# Formation energy and mean nearest-neighbour distance of crystals that contain titanium from calculation

The table below collects the calculated formation energy and mean nearest-neighbour distance of 10 crystals that contain titanium, obtained with MACE-MPA-0 in MACE. Whether every one of these crystals can be made is not something these calculations reveal, and some exist only on paper.

| crystal | structure | formation energy (eV/atom) | mean nearest-neighbour distance (Å) |
|---|---|---|---|
| HfTi3O8 | P2 | -3.303 | 1.9027 |
| TiTaMo2 | C2/m | -0.088 | 2.7136 |
| HfTiS4 | R-3m | -1.149 | 2.5091 |
| Zr3TiO8 | P-4m2 | -3.341 | 2.0434 |
| Zr3Ti2Si3 | P6_3/mcm | -0.847 | 2.7125 |
| TiTaNb2C3 | R3m | -0.623 | 2.1779 |
| TiMo3N4 | R-3m | -0.572 | 2.1538 |
| TiNbSi4 | I4/mmm | -0.154 | 2.5795 |
| Ti2V2Si3Ge | Pm | -0.550 | 2.4501 |
| Sr2TiPtO6 | I4/m | -2.481 | 2.1061 |

Across the table, the formation energy is highest for TiTaMo2 (-0.088 eV/atom) and lowest for Zr3TiO8 (-3.341 eV/atom). Where the mean nearest-neighbour distance is larger, the formation energy is usually higher too.

One exception is HfTiS4: its mean nearest-neighbour distance is larger than that of TiMo3N4 (2.5091 Å against 2.1538 Å), yet its formation energy, -1.149 eV/atom, is lower than that of TiMo3N4, -0.572 eV/atom. Another counterexample involves Zr3Ti2Si3 and Ti2V2Si3Ge. The mean nearest-neighbour distance of Zr3Ti2Si3 is larger, at 2.7125 Å against 2.4501 Å for Ti2V2Si3Ge, whereas its formation energy, -0.847 eV/atom, is lower than that of Ti2V2Si3Ge, -0.550 eV/atom. Splitting the table, the 3 crystals that contain oxygen average -3.042 eV/atom in formation energy, and the rest -0.569 eV/atom.